The following table gathers calculated values of the density of states near the Fermi level and substitution energy for 8 ruthenium-doped crystals. All of them come from r2SCAN calculations carried out in VASP 6.6.1.

```
crystal   crystal structure                      defect  DOS within 0.4 eV of the Fermi level (states/eV per atom)  substitution energy (eV)
Rh                      fcc  Ru-doped, cell of 27 atoms                                                       1.30                     -0.05
ThOs2Si2             I4/mmm  Ru-doped, cell of 25 atoms                                                       0.45                     -0.41
AlNi              CsCl type  Ru-doped, cell of 32 atoms                                                       0.44                     -0.14
WN                  WC type  Ru-doped, cell of 36 atoms                                                       0.44                     -0.18
Nb2MoCN2              P-6m2  Ru-doped, cell of 24 atoms                                                       0.37                      2.96
CoNiSi4                Pmmn  Ru-doped, cell of 24 atoms                                                       0.22                      0.55
BaIn9Ir2             P6/mmm  Ru-doped, cell of 24 atoms                                                       0.21                      0.38
TiNbO4                 Pmma  Ru-doped, cell of 24 atoms                                                       0.18                      5.43
```

The density of states near the Fermi level is highest for Ru-doped Rh (1.30 states/eV per atom) and lowest for Ru-doped TiNbO4 (0.18 states/eV per atom). On the whole, the substitution energy is lower in crystals whose density of states near the Fermi level is higher, although not in every case.

One exception is Ru-doped Rh: its density of states near the Fermi level of 1.30 states/eV per atom is higher than that of Ru-doped WN (0.44 states/eV per atom), but its substitution energy, -0.05 eV, is higher than the -0.18 eV of Ru-doped WN. The pair of Ru-doped Nb2MoCN2 and Ru-doped BaIn9Ir2 also runs against the trend. The density of states near the Fermi level of Ru-doped Nb2MoCN2 is higher, at 0.37 states/eV per atom compared with 0.21 states/eV per atom for Ru-doped BaIn9Ir2, but its substitution energy of 2.96 eV is higher than the 0.38 eV found for Ru-doped BaIn9Ir2.

Defect energies are for neutral defects, with atoms exchanged with the pure elements.